Computed minimum direct gap and formation energy for crystals of three elements

Below are 20 crystals of three elements with their minimum direct gap and formation energy, calculated with PBEsol using Quantum ESPRESSO. Unlike the other columns, the mean atomic mass needs no calculation. The formula gives it.

```
crystal   structure  mean atomic mass (u)  minimum direct gap (eV)  formation energy (eV/atom)
K3SbBr6       Fm-3m                  71.8                      2.8                       -1.36
HfSnO3          R3m                  69.0                      2.7                       -2.62
TaNbO5       Pmc2_1                  50.6                      2.7                       -2.72
TaAlO4      P-42_1m                  45.3                      3.6                       -2.89
MgNb2O6    P4_2/mnm                  34.0                      2.3                       -2.79
Hf2SiN4       I-42d                  63.0                      1.7                       -1.54
SiGe6O8      P6_3mc                  39.5                      2.6                       -1.52
Al2AsP        F-43m                  40.0                      1.3                       -0.50
MgCd7Se8       P3m1                  90.2                      0.6                       -0.64
ScAlN2       Pmc2_1                  25.0                      2.2                       -1.60
NaCaSb       P4/nmm                  61.6                      1.3                       -0.68
Hf3Si3N8        P-6                  52.3                      2.3                       -1.29
YGa3N4        P-43m                  44.3                      1.9                       -0.70
GaAlP2       Pmc2_1                  39.7                      1.5                       -0.48
Al3Sb2As      I-4m2                  66.6                      0.9                       -0.20
Zn4CdS5       I-4m2                  53.4                      1.7                       -0.78
Zr2HfO6      I4/mmm                  50.8                      3.6                       -3.53
AgAu7O4        P2/m                 129.2                      0.7                        0.11
CsClO4     P4_2/nmc                  38.7                      5.7                       -0.80
ZrSO          I-4m2                  46.4                      0.7                       -1.97
```

- The minimum direct gap is largest for CsClO4 (5.7 eV) and smallest for MgCd7Se8 (0.6 eV).
- Ordering the crystals by rising formation energy puts them roughly in order of falling minimum direct gap.
- YGa3N4 and ZrSO run the other way. The formation energy of YGa3N4, at -0.70 eV/atom, is higher than the -1.97 eV/atom of ZrSO, yet the minimum direct gap of YGa3N4 is larger, at 1.9 eV against 0.7 eV.